### Mean nearest-neighbour distance and elastic constant C33 of crystals of four elements

Below are the mean nearest-neighbour distance and elastic constant C33 of 9 crystals of four elements. All values were calculated with SOGGA using VASP 6.6.1.

```
crystal     structure  mean nearest-neighbour distance (Å)  C33 (GPa)
Mg2GaAgSe4      I-42m                                 2.47      63.15
Mg2AlCuSe4      I-42m                                 2.44      79.31
MgZn2SeS2       I-4m2                                 2.37      89.04
YSc2InN4       P4/mmm                                 2.31     357.40
In4SeC2S          I-4                                 2.29     109.07
Zn2BeSeS2       I-4m2                                 2.24     115.88
Al4SeC2S          I-4                                 2.07     156.97
Zr2SiGeO8       I-4m2                                 1.76     450.41
Hf2SiGeO8       I-4m2                                 1.76     478.23
```

- Where the mean nearest-neighbour distance is larger, the elastic constant C33 is usually lower.
- The trend does not hold for YSc2InN4 compared with Zn2BeSeS2. With 2.31 Å against 2.24 Å, YSc2InN4 has the larger mean nearest-neighbour distance, but its elastic constant C33 of 357.40 GPa is higher than that of Zn2BeSeS2, which is 115.88 GPa.
- At the top end of the elastic constant C33 column is Hf2SiGeO8 (478.23 GPa), and at the bottom end is Mg2GaAgSe4 (63.15 GPa).

Calculations of this kind don't show whether all of these crystals can be made, and some of them exist only on paper.